The following table holds results for 10 point defects in crystals that contain sulfur, namely their maximum gap near the Fermi level and maximum atomic spin moment. These were computed with r2SCAN+D3(BJ)-ATM in the unnamed plane-wave code.

| crystal | crystal structure | defect | max. gap near the Fermi level (eV) | max. spin moment of an atom (μB) |
|---|---|---|---|---|
| SrCu2SiS4 | I-42m | In-doped, cell of 32 atoms | 1.37 | 0.06 |
| Al4Se3S | P3m1 | Cd-doped, cell of 32 atoms | 1.21 | 0.07 |
| Sb6Te4Se4S | – | 16.7% Si, sheet | 0.27 | 0.16 |
| ZnCu2SiS4 | Pmn2_1 | As-doped, cell of 32 atoms | 1.38 | 0.18 |
| MgCu2SiS4 | Pmn2_1 | Sb-doped, cell of 32 atoms | 1.17 | 0.18 |
| BeS | zinc blende | Be vacancy, cell of 53 atoms | 3.07 | 0.20 |
| Mg2AlAgS4 | I-42m | Cu-doped, cell of 40 atoms | 2.60 | 0.38 |
| Be4CdSe2S3 | R3m | Be-on-S antisite (site 1 of 3), cell of 40 atoms | 0.71 | 0.39 |
| CuInS2 | I-42d | Ta-doped, cell of 32 atoms | 0.41 | 0.97 |
| ZnS | wurtzite | Ti-doped, cell of 36 atoms | 2.00 | 1.48 |

In this table, the maximum gap near the Fermi level and the maximum atomic spin moment show no clear relation to each other. The two ends of the maximum gap near the Fermi level column are the Be vacancy in BeS, whose value of 3.07 eV is the largest, and Sb6Te4Se4S with 16.7% Si, whose value of 0.27 eV is the smallest.